### A table of films with (010) faces with their ionisation energy and minimum direct gap

We consider 12 films with (010) faces. Their ionisation energy and minimum direct gap, given in the table, are results of PBEsol calculations carried out in GPAW 26.7.0. All structures entered the calculations in the form obtained from an earlier relaxation with PBE.

| crystal | crystal structure | film | ionisation energy (eV) | minimum direct gap (eV) |
|---|---|---|---|---|
| Al2AsP(010) | Cm | 6.0 Å | 5.461 | 0.3 |
| CuSbSe2(010) | Pnma | 10.1 Å | 4.777 | 0.8 |
| Al2Ga2AsN3(010) | Cm | 5.1 Å | 5.269 | 1.1 |
| Au2O3(010) | Fdd2 | 9.7 Å | 6.176 | 0.2 |
| Zn3Te2S(010) | Cm | 6.3 Å | 5.309 | 1.6 |
| HfSnO4(010) | P2_1/m | 3.5 Å | 7.831 | 2.8 |
| AlGa3AsP3(010) | Cm | 5.9 Å | 5.387 | 0.5 |
| SiGeO4(010) | P2_1/c | 8.7 Å | 8.218 | 2.6 |
| HfTiO4(010) | P2_1/m | 5.5 Å | 7.413 | 3.6 |
| ScGaN2(010) | Pmmn | 9.0 Å | 4.266 | 1.8 |
| Zr2WO6(010) | – | 8 Å, W at the surface | 5.627 | 1.3 |
| RbAlO2(010) | Pna2_1 | 11.9 Å | 4.431 | 2.6 |

For these crystals, knowing the ionisation energy tells us little about the minimum direct gap. The ionisation energy is highest for SiGeO4(010), which reaches 8.218 eV, and lowest for ScGaN2(010), which has 4.266 eV.